The table lists the formation energy and mean nearest-neighbour distance of 18 crystals of four elements, calculated with PW91 in SIESTA. Mean atomic masses come directly from the formulas, not from the calculations.

```
crystal              mean atomic mass (u)  formation energy (eV/atom)  mean nearest-neighbour distance (Å)
AlGaAg2Te4 (I-4)                      103                       -0.30                                 2.71
Cu2ZnSnSe4 (I-4)                       78                       -0.33                                 2.47
GaInAg2S4 (Ama2)                       66                       -0.43                                 2.41
AlGaPN (P3m1)                          35                       -0.49                                 2.06
Sr3Zn6Sb5As (P31m)                     89                       -0.50                                 2.79
La2GaAgAu4 (R-3m)                     155                       -0.57                                 2.93
Sr3Zn6Sb2As4 (C2/m)                    80                       -0.61                                 2.72
MgZn4SeS4 (R3m)                        49                       -0.93                                 2.39
ZrHfPdP (P2_1/m)                      102                       -0.95                                 2.60
CaCdAsCl (P-6m2)                       66                       -1.17                                 2.73
Sr2Cu3I2O4 (I4/mmm)                    62                       -1.50                                 2.35
Hf4Nb2CN5 (P-3m1)                      82                       -1.55                                 2.24
Hf4Ti2CN5 (P-3m1)                      74                       -1.69                                 2.22
TiIrW2O8 (Cmm2)                        61                       -2.10                                 1.96
BaSrTi2O6 (Imm2)                       42                       -3.29                                 2.07
Ba2SrTi3O9 (P4mm)                      43                       -3.32                                 2.09
SrCaTi2O6 (Fm-3m)                      32                       -3.39                                 2.11
BaSrHf2O6 (Imm2)                       68                       -3.50                                 2.21
```

La2GaAgAu4 has the largest mean nearest-neighbour distance, at 2.93 Å. TiIrW2O8 has the smallest, at 1.96 Å. Sorting by mean atomic mass roughly sorts by mean nearest-neighbour distance too: a higher mean atomic mass mostly goes with a larger mean nearest-neighbour distance. The tendency does not hold for Hf4Nb2CN5 and CaCdAsCl. With a mean atomic mass of 82 u against 66 u, Hf4Nb2CN5 still has a mean nearest-neighbour distance of 2.24 Å, which is smaller than the 2.73 Å of CaCdAsCl. Likewise, TiIrW2O8 has a higher mean atomic mass than SrCaTi2O6 (61 u against 32 u) but a mean nearest-neighbour distance that is smaller (1.96 Å against 2.11 Å).